### Lattice parameter a and formation energy in a set of crystals of space group Fm-3m that contain boron

Here we have 7 crystals of space group Fm-3m that contain boron, and for each of them the lattice parameter a and formation energy as calculated with PET-OMat-S. The calculations were run in UPET.

<table>
<tr><th>crystal</th><th>a (Å)</th><th>formation energy (eV/atom)</th></tr>
<tr><td>Sc6TlSnB2</td><td>9.34</td><td>−0.4898</td></tr>
<tr><td>LaGdB12</td><td>8.27</td><td>−0.5010</td></tr>
<tr><td>ThB12</td><td>7.59</td><td>−0.2383</td></tr>
<tr><td>YB12</td><td>7.49</td><td>−0.2251</td></tr>
<tr><td>ScB12</td><td>7.41</td><td>−0.1882</td></tr>
<tr><td>ZrB12</td><td>7.40</td><td>−0.2138</td></tr>
<tr><td>HfB12</td><td>7.38</td><td>−0.1876</td></tr>
</table>

- The formation energy and the lattice parameter a tend to run against each other. Where the formation energy is higher, the lattice parameter a is mostly smaller.
- The tendency does not always hold. For Sc6TlSnB2 the formation energy is −0.4898 eV/atom, for LaGdB12 it is −0.5010 eV/atom. The lattice parameter a of Sc6TlSnB2 is 9.34 Å, which is larger than the 8.27 Å of LaGdB12.
- The formation energy spans from −0.5010 eV/atom for LaGdB12 up to −0.1876 eV/atom for HfB12.